# Net spin moment per atom and degree of spin polarisation near the Fermi level in crystals that contain iron, calculated values

The table holds 12 crystals that contain iron. It lists their net spin moment per atom and degree of spin polarisation near the Fermi level. FLEUR MaX-R8.1 was used to compute these with PW91. The structures used here come from a relaxation with PBE. The mean atomic mass is not a calculated result. It follows from the formula.

```
crystal        structure  mean atomic mass (u)  net moment per atom (μB)  degree of spin polarisation (%)
Fe4CoNi2Pt        P4/mmm                    74                     1.837                            74.52
FeCoPd2             Cmmm                    82                     1.403                            70.08
FeCoNi2             Cmmm                    58                     1.421                            60.10
Fe2Co7Ni            P3m1                    58                     1.672                            58.57
FeCoPt2             Cmmm                   126                     1.413                            57.92
Fe5Ni               Cmmm                    56                     2.268                            52.85
Fe2Ni             I4/mmm                    57                     1.867                            34.13
FeTe           NiAs type                    92                     0.938                            33.00
FeSn              P6/mmm                    87                     0.928                            16.77
MnFeB               Fmmm                    41                     0.895                            16.52
TiFeP       half-Heusler                    45                     0.110                            15.67
InFePd6           P4/mmm                   101                     0.530                            15.21
```

The net spin moment per atom mostly grows with the degree of spin polarisation near the Fermi level. A few crystals may break this pattern. FeCoPd2 and Fe2Ni go against this tendency. FeCoPd2 has the higher degree of spin polarisation near the Fermi level, 70.08 % against 34.13 %. Yet its net spin moment per atom is smaller, 1.403 μB against 1.867 μB. The highest degree of spin polarisation near the Fermi level belongs to Fe4CoNi2Pt, with 74.52 %. The lowest belongs to InFePd6, with 15.21 %. The 5 crystals that contain cobalt have a mean degree of spin polarisation near the Fermi level of 64.24 %. The remaining crystals average 26.31 %.